Below are the band gaps of 7 crystals of space group I4/mcm. They were calculated with VASP, using HSEsol. These calculations started from structures that had already been relaxed with PBEsol. The mean atomic mass required no calculation. It was determined from the formula of each crystal.

| crystal | mean atomic mass (u) | band gap (eV) |
|---|---|---|
| NaAlTe2 | 76 | 1.924 |
| SrTiO3 | 37 | 3.367 |
| TlAgI2 | 142 | 1.827 |
| InTe | 121 | 0.000 |
| InAgI2 | 119 | 0.859 |
| BaPbO3 | 79 | 0.442 |
| BaZrO3 | 55 | 4.768 |

Mean atomic mass and band gap tended to move in opposite directions: where the mean atomic mass was higher, the band gap was mostly smaller. One exception was TlAgI2: its mean atomic mass was higher than that of BaPbO3 (142 u against 79 u), yet its band gap was larger (1.827 eV against 0.442 eV).